The mean nearest-neighbour distance and formation energy of crystals of space group P-3m1

We calculated the mean nearest-neighbour distance and formation energy of 10 crystals of space group P-3m1 using LDA as implemented in GPAW. The table below collects the values.

```
crystal	mean nearest-neighbour distance (Å)	formation energy (eV/atom)
Co2NiGe6	2.38	-0.261
BaPb2P2	2.84	-0.490
HfPtSe4	2.56	-0.865
CaBe2As2	2.41	-0.666
BaMg2P2	2.72	-0.980
Sc2GaN3	2.17	-1.644
Bi2Se3	2.87	-0.348
BaZn2P2	2.57	-0.677
Ga4TeSe3	2.45	-0.470
Ca3Cd2Hg	3.17	-0.483
```

Knowing the mean nearest-neighbour distance of a crystal here said little about its formation energy. At one end of the range was Ca3Cd2Hg, with a mean nearest-neighbour distance of 3.17 Å. At the other was Sc2GaN3, with 2.17 Å.